Using UPET with PET-OMat-S, we calculated the density and mean nearest-neighbour distance of 10 crystals of space group I-4m2. Here are the numbers. Unlike the other columns, the mean atomic mass is simply worked out from the formula.

| crystal | mean atomic mass (u) | density (g/cm³) | mean nearest-neighbour distance (Å) |
|---|---|---|---|
| LiBeAgS2 | 37.59 | 3.942 | 2.397 |
| ScNbSi2O8 | 26.84 | 4.151 | 1.716 |
| Al2Ga3Sb2As3 | 73.14 | 4.631 | 2.548 |
| AlIn2As3 | 80.23 | 4.858 | 2.587 |
| Mg2HgTe3 | 105.33 | 4.958 | 2.830 |
| Cd4HgS5 | 81.05 | 5.116 | 2.572 |
| ErNbO4 | 54.03 | 6.015 | 2.038 |
| CaCoAgAs2 | 71.34 | 6.230 | 2.666 |
| Ca2LaTaN4 | 57.01 | 6.508 | 2.270 |
| MnCoB2 | 33.87 | 7.007 | 1.961 |

The mean nearest-neighbour distance and the mean atomic mass mostly move together here. A crystal with a larger mean nearest-neighbour distance usually also has a higher mean atomic mass. One exception is CaCoAgAs2 compared with Cd4HgS5: CaCoAgAs2 has the larger mean nearest-neighbour distance of the two (2.666 Å against 2.572 Å), yet its mean atomic mass is lower (71.34 u against 81.05 u). For the mean nearest-neighbour distance, the range runs from 1.716 Å for ScNbSi2O8 up to 2.830 Å for Mg2HgTe3.